Table of minimum direct gaps for a set of crystals that contain calcium

For 14 crystals that contain calcium, the minimum direct gaps have been calculated with PBE, using ABINIT. The results are collected in the table below. It should be stated that the mean atomic mass follows from the formula alone and is not a calculated quantity.

```
crystal            structure  mean atomic mass (u)  minimum direct gap (eV)
CaF2                  P4/mmm                  26.0                     5.74
Ca2ZrTiO6               P4mm                  31.5                     3.09
CaCuF3                  P2/m                  32.1                     2.39
Ca6SnO8                Fm-3m                  32.5                     3.19
CaGa4O7                 C2/c                  35.9                     2.51
CaCl2                   Pnnm                  37.0                     5.40
CaHBr               P6_3/mmc                  40.3                     3.48
Ca2AsF                 P-3m1                  43.5                     0.22
Ca2Li2SbAs              P4mm                  48.5                     1.11
CaHfO3      cubic perovskite                  53.3                     4.02
Na2Ca2SbAs              P4mm                  53.8                     1.10
BaCaHf2O6             P4/mmm                  63.0                     3.97
Ca3SbAs                 Pmm2                  63.4                     0.82
CsCaBr3     cubic perovskite                  82.5                     4.64
```

The data do not show any evident connection between the mean atomic mass and the minimum direct gap.